Calculated effective electron mass and minimum direct gap of crystals of four elements

Using the unnamed code at the r2SCAN+D3(BJ) level, we obtained the effective electron mass and minimum direct gap of 7 crystals of four elements, as listed below. Prior to these calculations, all structures were relaxed with PBEsol.

```
crystal	structure	electron mass (mₑ)	minimum direct gap (eV)
Na8Ti3SnO12	C2	1.3	3.49
LaTa2AgO7	I-4m2	0.5	1.63
Sc3Al2InN6	Cm	0.5	1.63
Mg2SiSnN4	I-4	0.3	2.94
MgZnSn2O6	R3	0.3	2.76
AlIn4As3P2	I-4m2	0.1	0.93
Ga2In3As2P3	R3m	0.1	0.53
```

The minimum direct gap ranges from 0.53 eV for Ga2In3As2P3 to 3.49 eV for Na8Ti3SnO12. Across the table, effective electron mass and minimum direct gap broadly rise together. One departure from this trend involves LaTa2AgO7 and Mg2SiSnN4: although the effective electron mass of LaTa2AgO7 is larger (0.5 mₑ versus 0.3 mₑ), its minimum direct gap, 1.63 eV, is smaller than that of Mg2SiSnN4, 2.94 eV. A mean minimum direct gap of 3.06 eV is found for the 3 crystals that contain tin, and one of 1.18 eV for all others.